A comparison of effective electron mass and minimum direct gap across crystals of three elements

This table collects calculated effective electron mass and minimum direct gap for 8 crystals of three elements. The calculations were carried out in FLEUR MaX-R8.1 with PBE. The crystal structures had already been relaxed with PBE+D3(BJ) before these calculations were done. It should be said that the mean atomic mass is taken from the formula and is not an output of the calculations.

```
crystal,structure,mean atomic mass (u),electron mass (mₑ),minimum direct gap (eV)
LaIO,P4/nmm,94,0.822,3.17
TlSbO2,P4mm,90,0.306,1.63
In2SeS,P-3m1,85,0.102,0.56
YIO,P4/nmm,77,1.578,3.65
PtSnS4,P2/m,74,0.482,1.11
ZrPtS4,P2/m,69,0.456,0.82
GaInS2,P-6m2,62,0.161,0.99
SnPF,P3m1,56,0.565,0.92
```

Crystals whose minimum direct gap is larger mostly turn out to have a larger effective electron mass as well. TlSbO2 and SnPF are a case where the tendency fails, since TlSbO2 has the larger minimum direct gap (1.63 eV compared with 0.92 eV) but an effective electron mass that is smaller (0.306 mₑ compared with 0.565 mₑ). The effective electron mass is largest for YIO, at 1.578 mₑ, and smallest for In2SeS, at 0.102 mₑ. For the 3 crystals that contain oxygen, the average effective electron mass comes to 0.902 mₑ, against 0.353 mₑ for the remaining crystals.